For 8 crystals of space group P4/nmm that contain fluorine, the table gives band gaps. The values come from PBEsol calculations that I run in FLEUR. I relaxed the crystal structures beforehand with PBE, a different method from the one behind these values. No calculation goes into the mean atomic mass. The formula fixes it.

| crystal | mean atomic mass (u) | band gap (eV) |
|---|---|---|
| BaCdBiF | 119 | 0.16 |
| BaCdSbF | 98 | 0.27 |
| SrAgSeF | 73 | 0.92 |
| BaClF | 64 | 5.28 |
| SrBrF | 62 | 4.78 |
| LaOF | 58 | 4.37 |
| SrClF | 47 | 5.75 |
| CaClF | 32 | 5.55 |

The band gap ranges from 0.16 eV for BaCdBiF up to 5.75 eV for SrClF. The mean atomic mass and the band gap mostly run against each other. A higher mean atomic mass usually comes with a smaller band gap. Against this tendency, BaClF has a higher mean atomic mass than LaOF (64 u against 58 u) and yet a larger band gap (5.28 eV against 4.37 eV).